## The transverse speed of sound, shear modulus and mean nearest-neighbour distance of crystals that contain phosphorus, as calculated

Here are 16 crystals that contain phosphorus with their transverse speed of sound, shear modulus and mean nearest-neighbour distance, calculated with GFN1-xTB using tblite.

```
crystal,structure,transverse speed of sound (km/s),shear modulus (GPa),mean nearest-neighbour distance (Å)
B5P3N2,R3m,7.0,149.61,1.750
B4SbAsP2,Cm,5.0,116.43,2.010
B4BiP3,Amm2,4.5,104.27,2.021
AlB3AsP3,P3m1,4.9,79.00,2.059
Al4As3P,Cm,2.9,30.31,2.388
Al3AsP2,Imm2,3.5,35.36,2.388
Al8As5P3,Pm,3.1,31.48,2.391
Al5InAsP5,R3,3.3,32.08,2.406
Al4Ga2SbAs4P,C222,2.5,27.48,2.418
Al2Ga2SbAs2P,Ama2,2.4,25.75,2.431
Al2Ga4As5P,C222,2.6,30.53,2.439
Ga2InAsP2,Cc,2.7,32.38,2.445
Ga3AsP2,Imm2,2.9,35.00,2.448
AlIn5P6,P-4m2,2.5,26.71,2.533
Al2AsP,P-3m1,2.6,25.48,2.545
In8As5P3,P2,1.8,17.71,2.599
```

The largest mean nearest-neighbour distance belongs to In8As5P3 (2.599 Å), while B5P3N2 has the smallest (1.750 Å). Crystals with a higher transverse speed of sound mostly have a smaller mean nearest-neighbour distance, though not in every case. Ga3AsP2 and Al4Ga2SbAs4P go the other way. The transverse speed of sound is 2.9 km/s for Ga3AsP2 and 2.5 km/s for Al4Ga2SbAs4P, so higher for Ga3AsP2, but the mean nearest-neighbour distance of Ga3AsP2 is larger, 2.448 Å against 2.418 Å.